**Effective hole masses for crystals of space group R3m**

We calculated the effective hole masses for 9 crystals of space group R3m with LDA in FLEUR MaX-R8.1, and the results are listed below. Before these calculations, the crystal structures had been relaxed with a different method, rev-vdW-DF2. Unlike the other columns, the mean atomic mass is not calculated from the crystal structure but from the formula alone.

```
crystal,hole mass (mₑ),mean atomic mass (u)
AgPO3,2.55,37.37
BAsN2,1.44,28.44
SrSnS3,1.19,60.50
InPO3,0.92,38.76
BN,0.89,12.41
HgPbS2,0.86,117.98
HgSnS2,0.75,95.86
ZnSnSeS,0.38,73.78
GeSb2Te2Se2,0.24,104.18
```

The largest effective hole mass belongs to AgPO3 (2.55 mₑ), and the smallest to GeSb2Te2Se2 (0.24 mₑ). Crystals with a larger effective hole mass mostly have a lower mean atomic mass. The trend is not followed by AgPO3 and BN. The effective hole mass of AgPO3 is larger (2.55 mₑ, against 0.89 mₑ for BN), while the mean atomic mass of AgPO3, at 37.37 u, is higher than the 12.41 u of BN.